## Computed substitution energy and distance to the site's neighbours for a set of point defects in crystals that contain zinc

The table below lists the substitution energy and distance to the site's neighbours of 15 point defects in crystals that contain zinc, all calculated with r2SCAN in the unnamed plane-wave code.

| crystal | crystal structure | defect | substitution energy (eV) | mean distance to neighbours (Å) |
|---|---|---|---|---|
| Mg2ZnCd2S5 | Imm2 | Te-doped, cell of 30 atoms | 1.22 | 2.741 |
| ZnGaAu | P-62m | In-doped, cell of 27 atoms | 1.37 | 2.801 |
| Mg2ZnO3 | P-3m1 | Bi-doped, cell of 48 atoms | 8.94 | 2.303 |
| Mg2Zn2SiGeS8 | C2/m | Al-doped, cell of 28 atoms | -1.62 | 2.430 |
| ZnTe | wurtzite | Sc-doped, cell of 36 atoms | -0.21 | 2.817 |
| ZnS | zinc blende | Bi-doped, cell of 32 atoms | 4.23 | 2.601 |
| ZnSb | Pbca | Te-doped, cell of 32 atoms | 0.34 | 2.857 |
| MgZn5O6 | P3m1 | Al-doped, cell of 36 atoms | -2.60 | 1.795 |
| Zn2Sn2SbAs3 | C2 | Au-doped, cell of 32 atoms | 1.01 | 2.558 |
| MgZn2O3 | I-4m2 | Al-doped, −2.4% biaxial strain in the (001) plane, cell of 30 atoms | -0.23 | 1.784 |
| ZnSnAs2 | I-42d | Cu-doped, cell of 32 atoms | 0.97 | 2.377 |
| ZnGa2SiAs4 | I-42m | Ge-doped, cell of 40 atoms | 1.77 | 2.506 |
| Zn2Cd2SeS3 | P3m1 | Br-doped, cell of 32 atoms | 1.40 | 2.778 |
| Zn2GaAgSe4 | I-42m | Cl-doped, cell of 32 atoms | 0.98 | 2.659 |
| ScZnAlO4 | R3m | Si-doped, cell of 28 atoms | 3.66 | 1.755 |

Of the crystals in the table, Bi-doped Mg2ZnO3 has the highest substitution energy, at 8.94 eV, and Al-doped MgZn5O6 the lowest, at -2.60 eV. Knowing the substitution energy of a crystal here tells us little about its distance to the site's neighbours, since the two do not appear to be related in any clear way. All defects considered here are neutral. Their energies are given for atoms exchanged with the pure elements.